Computed band gaps of crystals that contain lithium

For 10 crystals that contain lithium, the band gaps listed in the table are results of calculations carried out with GPAW 26.7.0 at the r2SCAN level. The crystal structures used here had previously been relaxed with PBE+D3(BJ). Mean atomic masses are included for reference and follow from the formulas rather than from any calculation. It should be kept in mind that such calculations cannot establish whether every one of these crystals can actually be made, and some are known only on paper.

```
crystal	band gap (eV)	mean atomic mass (u)
LiC12 (P6/mmm)	0.00	11.62
LiYNCl (R3m)	3.90	36.33
LiAsNF (R3m)	1.77	28.72
LiTa2S4 (P-3m1)	0.00	71.01
LiAlNCl (R3m)	4.93	20.84
LiBiBr4 (C2/m)	2.75	89.26
LiGaNCl (R3m)	2.94	31.53
Li2P3 (C2/m)	1.09	21.36
LiAlBr4 (Cmmm)	3.05	58.92
LiScBr4 (Cmmm)	2.45	61.92
```

Knowing the mean atomic mass of a crystal in this set says little about its band gap, since the two vary without any evident pattern. A mean band gap of 3.92 eV is found for the 3 crystals that contain chlorine, whereas the others reach an average of 1.59 eV.